## Data brief: band gap, electron affinity and ionisation energy of films that contain aluminium

This brief records the band gap, electron affinity and ionisation energy calculated for 6 films that contain aluminium. All values came from PBE+D3(BJ) calculations run in PySCF. The geometries came from an earlier relaxation with PBE.

```
crystal           crystal structure    film  band gap (eV)  electron affinity (eV)  ionisation energy (eV)
Al2GaAsP2(11-20)               P3m1   3.9 Å           2.09                    3.85                    5.94
Al5As4P(11-20)                  R3m   8.0 Å           1.24                    4.29                    5.53
AlAs(10-10)                wurtzite   7.0 Å           1.66                    3.64                    5.30
Al6As5P(010)                     Cm  12.1 Å           1.10                    4.16                    5.26
Al5SbAs3P(010)                 Imm2   4.1 Å           1.40                    3.59                    4.99
Al3SbAs2(010)                  Imm2  18.8 Å           0.60                    4.30                    4.90
```

The band gap was largest for Al2GaAsP2(11-20), with 2.09 eV, and smallest for Al3SbAs2(010), with 0.60 eV. A larger band gap tended to go with a higher ionisation energy. AlAs(10-10) and Al5As4P(11-20) went against this tendency. AlAs(10-10) had the larger band gap (1.66 eV against 1.24 eV), yet its ionisation energy (5.30 eV) was lower than that of Al5As4P(11-20) (5.53 eV).